The following table gathers the density of states near the Fermi level and volume per atom of 12 crystals that contain palladium. All values come from calculations with LDA, carried out in VASP 6.6.1.

```
crystal    structure  DOS within 0.2 eV of the Fermi level (states/eV per atom)  volume per atom (Å³)
AuPdSn4       P4/mmm                                                      0.386                22.932
LaPd2Sb2      P4/nmm                                                      0.355                21.858
SrPdGe3         I4mm                                                      0.354                19.837
ThPd2Ge2      I4/mmm                                                      0.450                18.137
AuPd2Bi      Heusler                                                      0.357                17.316
FePd6Sb       P4/mmm                                                      0.823                14.589
PdPtIrSi3       P4mm                                                      0.576                13.585
MgHgPd2O4       C2/m                                                      0.586                12.513
NiHgPd2O4       C2/m                                                      0.446                12.495
FeHgPd2O4       C2/m                                                      0.635                12.435
Fe3CoNiPd       P4mm                                                      1.101                11.382
Mn6GaPdN2      Fm-3m                                                      1.103                10.056
```

On the whole, crystals with a larger volume per atom tend to have a lower density of states near the Fermi level, although the trend is not without exceptions. FePd6Sb is one case that doesn't fit. Its volume per atom of 14.589 Å³ is larger than the 12.495 Å³ of NiHgPd2O4. Its density of states near the Fermi level of 0.823 states/eV per atom is higher than the 0.446 states/eV per atom of NiHgPd2O4.